Computed lattice parameter c and band gap of selected crystals of space group C2 that contain sulfur

We calculated the lattice parameter c and band gap of 6 crystals of space group C2 that contain sulfur with PBE+D3(BJ), using GPAW 26.7.0. The table shows the results.

| crystal | c (Å) | band gap (eV) |
|---|---|---|
| ZnCdP2S6 | 6.72 | 1.970 |
| AlPTe2S2 | 6.00 | 0.454 |
| InPTe2S2 | 5.76 | 0.241 |
| ZrHf2Ti2S10 | 5.65 | 0.262 |
| Te2S | 5.48 | 0.478 |
| TeS2 | 4.99 | 0.879 |

ZnCdP2S6 has the largest band gap in the table, 1.970 eV, and InPTe2S2 has the smallest, 0.241 eV. In this table, the band gap and the lattice parameter c show no clear relation.